Exercise: comparing ionisation energy, band gap and electron affinity across films with (110) faces

The following table collects the ionisation energy, band gap and electron affinity for 7 films with (110) faces. Every entry comes from a calculation with PBE+D4 in CP2K. All crystal structures were first relaxed with PBE, and the calculations were then done on those structures.

| crystal | crystal structure | film | ionisation energy (eV) | band gap (eV) | electron affinity (eV) |
|---|---|---|---|---|---|
| AlN(110) | rock salt | 7.2 Å | 4.6 | 0.8 | 3.877 |
| AlAs(110) | zinc blende | 10.1 Å | 5.4 | 0.8 | 4.572 |
| ZnO(110) | zinc blende | 11.5 Å | 6.0 | 1.1 | 4.917 |
| InAs(110) | zinc blende | 4.4 Å | 5.1 | 1.5 | 3.631 |
| AlHO2(110) | Pnma | 6.9 Å | 5.9 | 3.1 | 2.765 |
| NaC(110) | I4_1/acd | 7.2 Å | 5.0 | 3.3 | 1.630 |
| BaSrCl2F2(110) | Imma | 6.5 Å | 6.5 | 5.0 | 1.492 |

Now compare band gap with electron affinity. On the whole, the crystals with a larger band gap are the ones whose electron affinity is smaller. A departure from this is found for ZnO(110) and AlN(110). Although the band gap of ZnO(110) is larger (1.1 eV versus 0.8 eV), its electron affinity is larger (4.917 eV versus 3.877 eV).